Here we look at 11 point defects in crystals that contain barium. For each one, the table gives the change in volume per atom and distance to the site's neighbours, calculated with PET-OMat-S using UPET.

| crystal | crystal structure | defect | change in volume (%) | mean distance to neighbours (Å) |
|---|---|---|---|---|
| BaF2 | fluorite | Sr-doped, cell of 24 atoms | -2.33 | 2.61 |
| BaTiO3 | Amm2 | 25% Ga | -2.01 | 2.06 |
| BaCdSbF | P4/nmm | 12.5% Si | -1.19 | 2.75 |
| Ba2YCu3O7 | Pmmm | 7.14% N | 0.09 | 1.88 |
| BaNa2BrN | P4/mmm | 12.5% Cd | 1.15 | 2.11 |
| BaSrTi2O6 | Cm | 16.7% N | 1.26 | 2.07 |
| BaSi6N8 | Imm2 | 6.25% C | 1.26 | 1.80 |
| Ba6Ni5O15 | R32 | Pt-doped, cell of 26 atoms | 2.83 | 2.03 |
| BaZrO3 | cubic perovskite | 4.17% As | 4.38 | 2.51 |
| Ba3ZrTi2O9 | Amm2 | 11.1% P | 10.84 | 2.57 |
| BaO2 | I4/mmm | 10% Cl | 13.32 | 2.49 |

The distance to the site's neighbours runs from 1.80 Å for BaSi6N8 with 6.25% C up to 2.75 Å for BaCdSbF with 12.5% Si. If you compare the change in volume per atom with the distance to the site's neighbours, no clear pattern shows up in this table.